Calculated transverse speed of sound, density and shear modulus of crystals of space group P3m1

The table below holds 10 crystals of space group P3m1. Its columns give the transverse speed of sound, density and shear modulus. The values come from calculations with PBEsol in the unnamed code.

| crystal | transverse speed of sound (km/s) | density (g/cm³) | shear modulus (GPa) |
|---|---|---|---|
| MgCd5Te3Se3 | 1.6 | 5.418 | 14 |
| Zn3Hg3Se2S4 | 1.8 | 6.449 | 21 |
| Mg6Se5S | 2.2 | 3.105 | 15 |
| Al3Ga3SbAs5 | 2.9 | 4.589 | 37 |
| AlCuIrRu | 3.0 | 11.922 | 110 |
| Al3CuPt | 3.2 | 7.354 | 75 |
| CoNi2Mo2Si4 | 3.2 | 6.456 | 66 |
| Si11Pb | 3.5 | 3.357 | 42 |
| Ta2VCN2 | 4.2 | 12.359 | 216 |
| NbVBC | 4.9 | 6.731 | 159 |

The density is highest for Ta2VCN2 (12.359 g/cm³). It is lowest for Mg6Se5S (3.105 g/cm³). The density and the shear modulus tend to go together. A higher density mostly comes with a higher shear modulus. MgCd5Te3Se3 and Si11Pb do not fit the tendency. MgCd5Te3Se3 has a higher density (5.418 g/cm³, against 3.357 g/cm³ for Si11Pb). Its shear modulus is lower all the same (14 GPa, against 42 GPa).